### Table of density of states near the Fermi level and maximum atomic spin moment for films that contain gallium

For 10 films that contain gallium, the table gives the density of states near the Fermi level and maximum atomic spin moment as calculated with r2SCAN in VASP 6.6.1. We relax the crystal structures with PBEsol before these calculations.

```
crystal          crystal structure                     film  DOS within 0.2 eV of the Fermi level (states/eV per atom)  max. spin moment of an atom (μB)
ZrGaCo2(110)               Heusler                    4.2 Å                                                        0.7                             0.837
Ti2GaIn4(100)                    –  10 Å, Ga at the surface                                                        0.6                             1.129
V4GaS8(001)                  F-43m                   14.4 Å                                                        0.1                             1.454
GaCo3(0001)               P6_3/mmc                    4.0 Å                                                        0.8                             1.885
GaFe3(110)                   Fm-3m                    4.0 Å                                                        0.7                             2.849
Mn3Ga(10-10)                     –   9 Å, Ga at the surface                                                        0.8                             3.433
Mn2Ga5(100)                 P4/mbm                    8.7 Å                                                        0.5                             3.461
MgMn2GaGe2(100)                  –   8 Å, Ga at the surface                                                        0.6                             3.557
MnGaCo2(110)               Heusler                    6.0 Å                                                        0.9                             3.573
MnGaNi2(100)                I4/mmm                    5.6 Å                                                        0.6                             4.102
```

The maximum atomic spin moment does not follow the density of states near the Fermi level in any clear way here. The 3 crystals that contain cobalt have a mean density of states near the Fermi level of 0.8 states/eV per atom, the others one of 0.6 states/eV per atom. The density of states near the Fermi level ranges from 0.1 states/eV per atom for V4GaS8(001) to 0.9 states/eV per atom for MnGaCo2(110).